Mean nearest-neighbour distance and density of crystals that contain tantalum

We calculated the mean nearest-neighbour distance and density of 12 crystals that contain tantalum with MS-B86bl, using VASP. The table collects the results. The mean atomic mass is not a calculated result. It follows from the formula.

| crystal | structure | mean nearest-neighbour distance (Å) | density (g/cm³) | mean atomic mass (u) |
|---|---|---|---|---|
| ZrTaCo4Si4 | Cmmm | 2.335 | 8.008 | 62 |
| TiTaSi2 | Pmc2_1 | 2.486 | 7.913 | 71 |
| TaNbN2 | P-3m1 | 2.224 | 11.618 | 75 |
| TaAlCoRu | P4mm | 2.596 | 11.082 | 92 |
| Ti2TaMo3 | P4/mmm | 2.746 | 9.756 | 94 |
| TaC | rock salt | 2.230 | 14.451 | 96 |
| TaSi | Pnma | 2.502 | 11.444 | 105 |
| TaNb2Mo3 | P4/mmm | 2.779 | 10.953 | 109 |
| TiTa | P4/nmm | 2.807 | 10.825 | 114 |
| TiTa | CsCl type | 2.818 | 11.032 | 114 |
| TaGe | Cmcm | 2.593 | 12.754 | 127 |
| TaW | Fd-3m | 2.782 | 18.271 | 182 |

Crystals with a larger mean nearest-neighbour distance mostly have a higher mean atomic mass too. Compare TaNb2Mo3 and TaGe. The mean nearest-neighbour distance of TaNb2Mo3 is larger, 2.779 Å against 2.593 Å, but its mean atomic mass is lower: 109 u against 127 u. A further exception is ZrTaCo4Si4 compared with TaNbN2. By mean nearest-neighbour distance, ZrTaCo4Si4 comes out ahead with 2.335 Å against 2.224 Å. Its mean atomic mass is nonetheless lower, 62 u against 75 u. The mean nearest-neighbour distance ranges from 2.224 Å for TaNbN2 up to 2.818 Å for TiTa (CsCl type).